This table covers 6 films with (11-20) faces. Listed are ionisation energy and band gap, calculated at the PBE level with GPAW 26.7.0 with local orbitals. Before the calculations, each structure was relaxed with r2SCAN.

```json
[
  {"crystal": "CaCd2P2(11-20)", "crystal structure": "P-3m1", "film": "6.5 Å", "ionisation energy (eV)": 4.5, "band gap (eV)": 0.49},
  {"crystal": "SrGaSiH(11-20)", "crystal structure": "P3m1", "film": "8.4 Å", "ionisation energy (eV)": 3.9, "band gap (eV)": 0.55},
  {"crystal": "MgGeN2(11-20)", "crystal structure": "R3m", "film": "8.0 Å", "ionisation energy (eV)": 5.0, "band gap (eV)": 0.70},
  {"crystal": "Si3Ge(11-20)", "crystal structure": "R3m", "film": "11.6 Å, H-capped", "ionisation energy (eV)": 4.5, "band gap (eV)": 1.02},
  {"crystal": "Ba2PCl(11-20)", "crystal structure": "R-3m", "film": "9.2 Å", "ionisation energy (eV)": 3.0, "band gap (eV)": 1.21},
  {"crystal": "ZnCd2TeSe2(11-20)", "crystal structure": "P3m1", "film": "4.4 Å", "ionisation energy (eV)": 5.6, "band gap (eV)": 2.22}
]
```

The data show no consistent pattern between ionisation energy and band gap. Of all entries, ZnCd2TeSe2(11-20) shows the largest band gap and CaCd2P2(11-20) the smallest: 2.22 eV against 0.49 eV.